Here we collect c-axis product of resistivity and mean free path, bulk modulus, formation energy and basal-plane Drude plasma energy of 9 crystals of space group P4mm that contain niobium, each value calculated with PBEsol using VASP.

| crystal | c-axis product of resistivity and mean free path (×10⁻¹⁶ Ω m²) | bulk modulus (GPa) | formation energy (eV/atom) | basal-plane Drude plasma energy (eV) |
|---|---|---|---|---|
| TiTaNb2 | 5.519 | 168 | 0.03 | 7.271 |
| NbPtIrRu | 22.783 | 287 | -0.22 | 6.144 |
| Zr2Nb2CN | 25.756 | 196 | -0.73 | 4.978 |
| NbAlPtRu | 10.176 | 228 | -0.66 | 5.114 |
| TiNbPtRu | 49.111 | 234 | -0.60 | 4.448 |
| Nb2Cr2CN | 21.967 | 299 | -0.65 | 6.085 |
| TaNbW2 | 7.745 | 255 | -0.07 | 7.894 |
| Nb2Si2CN | 11.290 | 240 | -0.38 | 6.066 |
| NbCuPtRu | 24.866 | 245 | -0.30 | 2.895 |

Comparing the bulk modulus with the basal-plane Drude plasma energy across the table reveals no clear pattern. For the bulk modulus, Nb2Cr2CN leads the table with 299 GPa, and TiTaNb2 comes last with 168 GPa.